Films with (010) faces that contain arsenic: electron affinity and band gap from calculation

Listed here are 17 films with (010) faces that contain arsenic together with their electron affinity and band gap, which were obtained from PBEsol calculations in the unnamed code.

```
crystal                crystal structure                    film  electron affinity (eV)  band gap (eV)
AlGa3As2P2(010)                       Cm                   5.9 Å                    5.04           0.25
RuAs2(010)                          Pnnm                  12.3 Å                    4.79           0.27
In5AsP3N(010)                       Imm2                   8.2 Å                    4.59           0.33
In3AsP2(010)                        Imm2                  18.9 Å                    4.39           0.64
Al2GaAsP2(010)                      Imm2                   9.8 Å                    4.67           0.74
Al2GaBSb2As2(010)                     Cm                   8.0 Å                    4.34           0.77
CdPbAsP(010)                          Cc                   4.3 Å                    4.37           0.81
Si6As2N4O3(010)                        –  8 Å, As at the surface                    4.10           0.81
GaIn4Sb3As2(010)                      Cm                   8.9 Å                    3.87           0.81
Ga5SbAs4(010)                         Cm                   8.1 Å                    4.03           0.83
Al3AsP2(010)                        Imm2                  17.6 Å                    4.62           0.88
Al3InAs4(010)                         Cm                   6.1 Å                    4.47           0.93
Sc5Al5In10As4N16(010)                  –  8 Å, As at the surface                    4.47           1.06
Ga3AsN2(010)                      Cmc2_1                   8.9 Å                    4.06           1.23
Al4GaAs5(010)                         Cm                   4.0 Å                    3.80           1.78
CuPbAsO4(010)                        P-1                  11.4 Å                    3.65           2.02
AlAsN2O(010)                          Cc                  11.6 Å                    4.21           2.18
```

Crystals with a larger electron affinity tend to have a smaller band gap. An exception is Al3AsP2(010): its electron affinity (4.62 eV) is larger than that of Al2GaBSb2As2(010) (4.34 eV), yet its band gap, 0.88 eV, is larger than that of Al2GaBSb2As2(010) (0.77 eV). Among these crystals, AlGa3As2P2(010) has the largest electron affinity, 5.04 eV, and CuPbAsO4(010) the smallest electron affinity, 3.65 eV.